Point defects in crystals that contain silicon, calculated change in volume per atom and distance to the site's neighbours

Calculated values (vdW-DF-C09, SIESTA) of the change in volume per atom and distance to the site's neighbours are tabulated for 6 point defects in crystals that contain silicon.

```
crystal     crystal structure    defect  change in volume (%)  mean distance to neighbours (Å)
SiGe                     Imm2    20% As                 1.167                             2.52
Si5GeSn4                   Cm    25% Sb                 0.649                             2.67
Zn2SiSnN4                  Pc  12.5% Al                 0.340                             1.92
SiGe5Sn2                 P3m1    25% In                -0.183                             2.62
HfNbSiGeO8              I-4m2   12.5% N                -0.387                             1.71
CaSi2                    R-3m  12.5% Sc                -2.672                             2.91
```

SiGe with 20% As has the largest change in volume per atom (1.167 %) and CaSi2 with 12.5% Sc the smallest change in volume per atom (-2.672 %). The change in volume per atom is of no clear help in judging the distance to the site's neighbours for these crystals.